Computed values for point defects in crystals that contain gallium: substitution energy and maximum gap near the Fermi level

This table lists the substitution energy and maximum gap near the Fermi level of 8 point defects in crystals that contain gallium. All values were calculated with PBE+D3(BJ) in SIESTA.

```
crystal	crystal structure	defect	substitution energy (eV)	max. gap near the Fermi level (eV)
Ga4TeSeS2	P3m1	Br-doped, cell of 32 atoms	-0.30	0.71
Ga4Te3Se	P3m1	S-doped, cell of 32 atoms	-0.16	0.31
Ga4TeSe2S	P3m1	I-doped, cell of 32 atoms	0.05	0.60
Ga3As2P	Cm	S-doped, cell of 24 atoms	0.13	0.45
Ga2TeSe	R3m	As-doped, −1% biaxial strain in the (0001) plane, cell of 28 atoms	0.68	0.37
GaInSe2	P-6m2	Si-doped, cell of 32 atoms	1.67	0.26
Ga4Se3S	P3m1	As-doped, cell of 32 atoms	1.81	0.64
GaInTeSe	R3m	N-doped, +1% biaxial strain in the (0001) plane, cell of 28 atoms	2.26	0.48
```

Start with the extremes. N-doped GaInTeSe has the highest substitution energy in the table, at 2.26 eV. Br-doped Ga4TeSeS2 has the lowest, at -0.30 eV. Look at the maximum gap near the Fermi level and substitution energy columns side by side. No clear trend appears in this set.